Table of ionisation energy, band gap and maximum atomic spin moment for single layers

Listed below are 8 single layers with their ionisation energy, band gap and maximum atomic spin moment, all calculated in Quantum ESPRESSO with HSE06. Structural relaxation preceded these calculations and used PBE.

| crystal | ionisation energy (eV) | band gap (eV) | max. spin moment of an atom (μB) |
|---|---|---|---|
| CrPO4 | 9.211 | 4.255 | 2.51 |
| CoCl2 | 8.146 | 3.688 | 2.65 |
| CrPS4 | 6.689 | 2.200 | 2.85 |
| MnCl2 | 7.893 | 4.655 | 4.51 |
| CrCl3 | 8.389 | 3.736 | 2.80 |
| MnI2 | 6.796 | 3.460 | 4.64 |
| CrBr3 | 7.561 | 2.922 | 2.98 |
| CrI2Cl | 7.059 | 2.238 | 2.97 |

A larger band gap mostly goes with a higher ionisation energy. Compared with CrCl3, MnCl2 has the larger band gap (4.655 eV against 3.736 eV) and still the lower ionisation energy (7.893 eV against 8.389 eV). The highest ionisation energy is found for CrPO4 and the lowest for CrPS4, with 9.211 eV and 6.689 eV.